For 9 point defects in crystals that contain manganese, the change in volume per atom, maximum atomic spin moment and distance to the site's neighbours have been calculated with PBE, using GPAW. The results are collected in the table below.

| crystal | crystal structure | defect | change in volume (%) | max. spin moment of an atom (μB) | mean distance to neighbours (Å) |
|---|---|---|---|---|---|
| MnSe | R-3m | Sb-doped, cell of 28 atoms | 2.07 | 4.1 | 2.85 |
| MnZn5Se6 | Pmm2 | Bi-doped, cell of 24 atoms | 1.78 | 3.9 | 2.70 |
| Mn2WSn | Heusler | 25% Ti | 0.21 | 0.3 | 2.67 |
| MnSi | P2_13 | 25% Zn | 4.18 | 1.5 | 2.64 |
| MnNi | CsCl type | 25% Pt | 6.68 | 3.5 | 2.58 |
| LaMn2Si2 | I4/mmm | 25% Sb, −1.5% biaxial strain in the (001) plane | 5.45 | 2.0 | 2.54 |
| Mn2P | P-62m | 16.7% Se | 2.80 | 2.7 | 2.52 |
| MnP4 | P-1 | 25% Fe | 0.69 | 0.6 | 2.26 |
| MnCrTl2Cl6 | P4/mmm | 16.7% O | -9.66 | 4.2 | 2.19 |

For these crystals, change in volume per atom and distance to the site's neighbours appear to vary independently of each other.